# Surface energy, minimum direct gap and ionisation energy across films with (110) faces

So what we're looking at is surface energy, minimum direct gap and ionisation energy for 10 films with (110) faces, all calculated with PBEsol in GPAW.

| crystal | crystal structure | film | surface energy (J/m²) | minimum direct gap (eV) | ionisation energy (eV) |
|---|---|---|---|---|---|
| CsCl(110) | CsCl type | 17.3 Å | 0.17 | 4.51 | 5.45 |
| LiI(110) | rock salt | 8.4 Å | 0.22 | 3.72 | 5.84 |
| ZrTiO4(110) | C2/m | 7.3 Å | 0.64 | 3.43 | 7.40 |
| KNaLi2Te2(110) | Pmma | 9.3 Å | 0.35 | 2.06 | 4.28 |
| Zn2SO(110) | P4/mmm | 9.5 Å | -0.08 | 1.43 | 5.46 |
| BAs(110) | zinc blende | 8.4 Å | 1.71 | 1.24 | 5.20 |
| Pb5Te2Se3(110) | C2/m | 8.3 Å | 0.42 | 0.87 | 4.70 |
| TiSiO4(110) | Imm2 | 4.9 Å | 1.26 | 0.63 | 6.19 |
| ZrGeTe4(110) | Cmc2_1 | 11.5 Å | 0.64 | 0.59 | 4.76 |
| BC2N(110) | P222_1 | 12.8 Å | 3.41 | 0.29 | 5.55 |

There's a tendency here in the other direction. Where the surface energy is higher, the minimum direct gap is usually smaller. Against the trend, BAs(110) has a higher surface energy than ZrGeTe4(110), 1.71 J/m² against 0.64 J/m², and a minimum direct gap that is larger, 1.24 eV against 0.59 eV. The minimum direct gap spans from 0.29 eV for BC2N(110) up to 4.51 eV for CsCl(110).